# Exercise: minimum direct gaps for a set of crystals of three elements

For this exercise, the minimum direct gaps of 8 crystals of three elements were calculated with rMGGAC, using VASP, and collected in the table below. The structures used here had first been relaxed with a different method, HSE06. Unlike the other columns, the mean atomic mass was not calculated but taken from the chemical formula.

| crystal | structure | mean atomic mass (u) | minimum direct gap (eV) |
|---|---|---|---|
| AlGa2N3 | P3m1 | 35 | 3.246 |
| RbLiS | P4/nmm | 41 | 4.168 |
| LaAlO3 | R-3c | 43 | 4.667 |
| RbKS | P4/nmm | 52 | 3.234 |
| B2SbAs | P-4m2 | 55 | 0.912 |
| AgGaS2 | I-42d | 60 | 2.259 |
| MgCdSe2 | P-4m2 | 74 | 2.809 |
| MgCdTe2 | P-4m2 | 98 | 2.869 |

On the whole, the mean atomic mass was lower where the minimum direct gap was larger. For MgCdTe2 compared with B2SbAs, the tendency was reversed. The minimum direct gap was 2.869 eV against 0.912 eV, while the mean atomic mass was 98 u against 55 u, so MgCdTe2 had the larger minimum direct gap and still the higher mean atomic mass. The largest minimum direct gap in the table belonged to LaAlO3, at 4.667 eV, while B2SbAs had the smallest minimum direct gap, at 0.912 eV.